## Calculated bulk modulus, density, transverse speed of sound and band gap of crystals that contain aluminium

Calculated bulk modulus, density, transverse speed of sound and band gap (method rev-vdW-DF2, code CP2K) are tabulated for 17 crystals that contain aluminium.

\begin{tabular}{lrrrrr}
\hline
crystal & structure & bulk modulus (GPa) & density (g/cm³) & transverse speed of sound (km/s) & band gap (eV) \\
\hline
MgAl & R-3m & 47 & 2.128 & 3.338 & 0.0 \\
AlP & wurtzite & 83 & 2.314 & 4.491 & 2.0 \\
CaAl2 & cubic Laves & 52 & 2.436 & 4.087 & 0.0 \\
Al3AsP2 & I-4m2 & 78 & 2.794 & 4.000 & 1.5 \\
Mg2AlIn & P2/m & 42 & 3.539 & 2.297 & 0.0 \\
Al3SbAs2 & Imm2 & 60 & 3.812 & 3.076 & 1.2 \\
YAl2 & cubic Laves & 80 & 3.903 & 3.907 & 0.0 \\
Al2In2SbP3 & Amm2 & 61 & 4.027 & 2.845 & 0.4 \\
BaAl2 & cubic Laves & 43 & 4.073 & 2.731 & 0.0 \\
AlSb & zinc blende & 49 & 4.088 & 2.657 & 1.2 \\
TiAlC2 & P4/mmm & 217 & 4.105 & 5.185 & 0.0 \\
Sc2AlN3 & P-3m1 & 215 & 4.234 & 5.991 & 0.4 \\
GaAlN2 & P-4m2 & 182 & 4.627 & 4.858 & 2.7 \\
YAl2InN4 & P-42m & 147 & 4.790 & 3.377 & 1.2 \\
Al3Rh & Cu3Au type & 136 & 5.264 & 2.858 & 0.0 \\
LuAl2 & cubic Laves & 86 & 6.660 & 3.087 & 0.0 \\
AlRu & CsCl type & 202 & 7.846 & 3.690 & 0.0 \\
\hline
\end{tabular}

The bulk modulus follows the transverse speed of sound in most cases: a higher transverse speed of sound, a higher bulk modulus. CaAl2 and Al3Rh do not follow this: CaAl2 has the higher transverse speed of sound (4.087 km/s against 2.858 km/s), but its bulk modulus is lower (52 GPa against 136 GPa). MgAl and YAl2InN4 are close in transverse speed of sound, at 3.338 km/s and 3.377 km/s, yet their bulk modulus differs markedly, 47 GPa for MgAl and 147 GPa for YAl2InN4.